### Table of elastic constant C12, mean nearest-neighbour distance and maximum zone-centre phonon frequency without LO shift for crystals of space group I4mm

For 11 crystals of space group I4mm I calculated the elastic constant C12, mean nearest-neighbour distance and maximum zone-centre phonon frequency without LO shift with PET-OMat-S, running the calculations in UPET. The table lists the results. Note on the mean atomic mass: it is derived from the formula, not from the calculations.

```
crystal    C12 (GPa)  mean atomic mass (u)  mean nearest-neighbour distance (Å)  max. phonon at Γ, no LO shift (cm⁻¹)
GaCuSn          51.3                 83.99                               2.7328                                   135
CoNiRu          74.4                 72.90                               2.5097                                   253
Co3Ni2Pd2       89.8                 72.43                               2.5106                                   255
AlCoRu         127.0                 62.33                               2.5279                                   332
Nb3ZnNi        133.8                 80.56                               2.7218                                   237
VSiGe          151.3                 50.55                               2.6018                                   310
ZrHfCrN3       152.1                 60.62                               2.1432                                   665
Ti2TaC2N       187.3                 52.45                               2.1279                                   657
HfTaNbC3       200.7                 81.40                               2.2455                                   624
Ti3CrMoN5      209.9                 36.16                               2.0793                                   629
Ti2Ta2VN5      247.9                 57.86                               2.1093                                   655
```

The elastic constant C12 ranges from 51.3 GPa for GaCuSn up to 247.9 GPa for Ti2Ta2VN5. Crystals with a higher elastic constant C12 mostly have a smaller mean nearest-neighbour distance. Against this tendency, the mean nearest-neighbour distance of Nb3ZnNi (2.7218 Å) is larger than that of CoNiRu (2.5097 Å), although Nb3ZnNi has a higher elastic constant C12 (133.8 GPa against 74.4 GPa). Averaged over the 3 crystals that contain titanium, the elastic constant C12 is 215.0 GPa. For the rest it is 122.5 GPa.